Each row is one of 11 crystals of two elements. The columns give the elastic constant C11, elastic constant C12 and longitudinal speed of sound. These were calculated in UPET 0.3.1 with PET-MAD-S 1.6.

| crystal | C11 (GPa) | C12 (GPa) | longitudinal speed of sound (km/s) |
|---|---|---|---|
| SnPb3 (P-4m2) | 54.93 | 19.76 | 2.6 |
| Ca2Sb (I4/mmm) | 70.54 | 19.38 | 4.7 |
| Nb3Te4 (P6_3/m) | 70.97 | 36.03 | 3.7 |
| HfS2 (Fd-3m) | 76.94 | 32.68 | 3.9 |
| PbSe (rock salt) | 111.33 | 15.37 | 3.1 |
| Zn2Pt (antifluorite) | 127.25 | 104.97 | 3.5 |
| AlAs (wurtzite) | 128.80 | 46.61 | 5.8 |
| SnAs (rock salt) | 138.94 | 33.74 | 4.2 |
| ZrAl2 (cubic Laves) | 256.87 | 37.89 | 7.3 |
| PdP2 (Pa-3) | 283.63 | 76.46 | 6.4 |
| NbMo5 (P4/mmm) | 306.22 | 100.69 | 5.4 |

The elastic constant C11 and the longitudinal speed of sound tend to rise together. A higher elastic constant C11 mostly goes with a higher longitudinal speed of sound. The tendency does not hold for Zn2Pt and Ca2Sb. The elastic constant C11 of Zn2Pt is higher (127.25 GPa, against 70.54 GPa for Ca2Sb). Its longitudinal speed of sound is lower (3.5 km/s, against 4.7 km/s). The trend likewise fails for PbSe and Nb3Te4. With 111.33 GPa, PbSe has a higher elastic constant C11 than Nb3Te4 at 70.97 GPa. But PbSe has a lower longitudinal speed of sound: 3.1 km/s against 3.7 km/s.